Below are minimum direct gap, ionisation energy and electron affinity of 6 films that contain barium. All values come from PBEsol calculations in SIESTA. The underlying structures come from a prior relaxation with PBE.

\begin{tabular}{lrrrrr}
\hline
crystal & crystal structure & film & minimum direct gap (eV) & ionisation energy (eV) & electron affinity (eV) \\
\hline
Ba2LaTaO6(010) & C2/m & 12.3 Å & 2.767 & 4.6 & 1.85 \\
BaSrS2(001) & – & 12 Å, Ba at the surface & 2.184 & 3.4 & 1.17 \\
Ba2ZnMoO6(110) & Fm-3m & 8.7 Å & 1.554 & 5.2 & 3.61 \\
Ba2PdO3(100) & Immm & 3.9 Å & 0.973 & 1.4 & 0.86 \\
Ba2AgAuBi2(11-20) & P-6m2 & 5.0 Å & 0.923 & 3.3 & 2.39 \\
Ba3ZnP2S(110) & P4/mmm & 9.9 Å & 0.637 & 2.8 & 2.17 \\
\hline
\end{tabular}

The minimum direct gap is largest for Ba2LaTaO6(010), at 2.767 eV, and smallest for Ba3ZnP2S(110), at 0.637 eV. The minimum direct gap and the ionisation energy largely follow each other: a larger minimum direct gap usually comes with a higher ionisation energy. Ba2LaTaO6(010) departs from this. Its minimum direct gap is larger than that of Ba2ZnMoO6(110) (2.767 eV against 1.554 eV), yet its ionisation energy is lower (4.6 eV against 5.2 eV).